### Band gaps of crystals that contain aluminium

This table gathers calculated band gaps for 8 crystals that contain aluminium. The calculations were done in VASP with HSE06. Before these calculations, the structures were relaxed with a different method, r2SCAN. Note for the mean atomic mass: it comes from the formula alone, not from the calculations.

```
crystal    structure  band gap (eV)  mean atomic mass (u)
LaYAl2O6        Pmma            5.5                  37.8
AlGaAg2O4      P-3m1            2.4                  47.1
AlB2As3         P3m1            1.0                  45.6
AlIn2SbP2       P3m1            0.9                  73.4
AlIn2AsN4        I-4            0.9                  48.4
Al2Ru           Fddd            0.6                  51.7
Al3Cu5          Cmmm            0.0                  49.8
TaAl            Cmmm            0.0                 104.0
```

On the whole, the mean atomic mass goes down as the band gap goes up: where the band gap is larger, the mean atomic mass tends to be lower. Not every pair fits. AlIn2SbP2 has a band gap of 0.9 eV and Al3Cu5 one of 0.0 eV, so the band gap of AlIn2SbP2 is larger, but the mean atomic mass of AlIn2SbP2 is higher: 73.4 u, compared with 49.8 u for Al3Cu5.